Below are 12 crystals that contain niobium. The densities of states near the Fermi level in the table come from revPBE calculations run in SIESTA 5.4.2. Before these calculations, the structures had been relaxed with PBEsol. Unlike the other columns, the mean atomic mass comes from the formula, not from the calculations.

\begin{tabular}{lrrr}
\hline
crystal & structure & DOS within 0.2 eV of the Fermi level (states/eV per atom) & mean atomic mass (u) \\
\hline
Zr2NbO6 & I4/mmm & 0.514 & 41 \\
Nb2AlC & P6\_3/mmc & 0.395 & 56 \\
Ta2NbMoC4 & C2/m & 0.314 & 75 \\
NbCrGe & P-62m & 0.560 & 73 \\
TiNbSi4 & F222 & 0.256 & 42 \\
BaSrTiNbO6 & P4mm & 0.198 & 46 \\
TaNbV2C4 & C2/m & 0.424 & 53 \\
NbWO5 & I4mm & 0.270 & 51 \\
TaNbP2 & P-6m2 & 0.171 & 84 \\
NbCo2 & cubic Laves & 1.559 & 70 \\
Nb2VWC4 & Pmm2 & 0.668 & 59 \\
Nb3VN4 & R-3m & 0.588 & 48 \\
\hline
\end{tabular}

I could not find a consistent link between the density of states near the Fermi level and the mean atomic mass in these data. NbCo2 has the highest density of states near the Fermi level in the table at 1.559 states/eV per atom, and TaNbP2 the lowest density of states near the Fermi level at 0.171 states/eV per atom.